Calculations with AM05 in VASP supply the density and lattice parameter a of 10 crystals of space group P-4m2 that contain nitrogen, which the following table sets side by side. The mean atomic mass does not come from the calculations. It follows directly from the chemical formula.

| crystal | density (g/cm³) | mean atomic mass (u) | a (Å) |
|---|---|---|---|
| CsYCdN2 | 4.96 | 72 | 4.1807 |
| RbYCdN2 | 4.51 | 63 | 4.1685 |
| KYCdN2 | 4.02 | 54 | 4.1560 |
| NaYCdN2 | 4.22 | 50 | 4.1357 |
| In3BP2N2 | 5.57 | 56 | 3.5337 |
| Ga3BP2N2 | 4.83 | 39 | 3.3457 |
| Al3BP2N2 | 2.94 | 23 | 3.3207 |
| ScAlN2 | 3.37 | 25 | 3.2549 |
| GaAlN2 | 4.75 | 31 | 3.1408 |
| AlBN2 | 3.39 | 16 | 2.7944 |

Where the mean atomic mass is higher, the lattice parameter a tends to be larger too. With a mean atomic mass of 31 u, GaAlN2 outranks Al3BP2N2 at 23 u. Its lattice parameter a, however, comes out smaller: 3.1408 Å for GaAlN2 against 3.3207 Å for Al3BP2N2.